# Calculated substitution energy and maximum gap near the Fermi level of point defects in crystals that contain indium

We calculated the substitution energy and maximum gap near the Fermi level for 8 point defects in crystals that contain indium with r2SCAN+rVV10 in the unnamed plane-wave code. The results are given in the table.

```
crystal	crystal structure	defect	substitution energy (eV)	max. gap near the Fermi level (eV)
InCd2AgS4	I-42m	Al-doped, cell of 40 atoms	-1.35	1.21
Mg2InAgTe4	I-42m	Cd-doped, cell of 40 atoms	0.94	1.63
Sc3Ga2InN6	Cm	O-doped, cell of 24 atoms	-2.17	1.79
ScInTe3	Cmc2_1	As-doped, cell of 30 atoms	1.44	0.54
In2O3	R-3c	Ge-doped, cell of 40 atoms	1.28	1.62
InCuO2	R-3m	S-doped, cell of 28 atoms	2.40	0.75
CuInS2	I-42d	Ag-doped, cell of 32 atoms	1.81	0.42
InSe	R3m	Ir-doped, cell of 28 atoms	3.13	0.59
```

Crystals with a higher substitution energy mostly had a smaller maximum gap near the Fermi level, though the tendency was not strict. For S-doped InCuO2 compared with As-doped ScInTe3, the tendency was reversed. The substitution energy was 2.40 eV against 1.44 eV, while the maximum gap near the Fermi level was 0.75 eV against 0.54 eV, so S-doped InCuO2 had the higher substitution energy and still the larger maximum gap near the Fermi level. Reading down the column, we found the highest substitution energy for Ir-doped InSe (3.13 eV) and the lowest substitution energy for O-doped Sc3Ga2InN6 (-2.17 eV). The defect energies were computed for neutral defects, with atoms exchanged with the pure elements.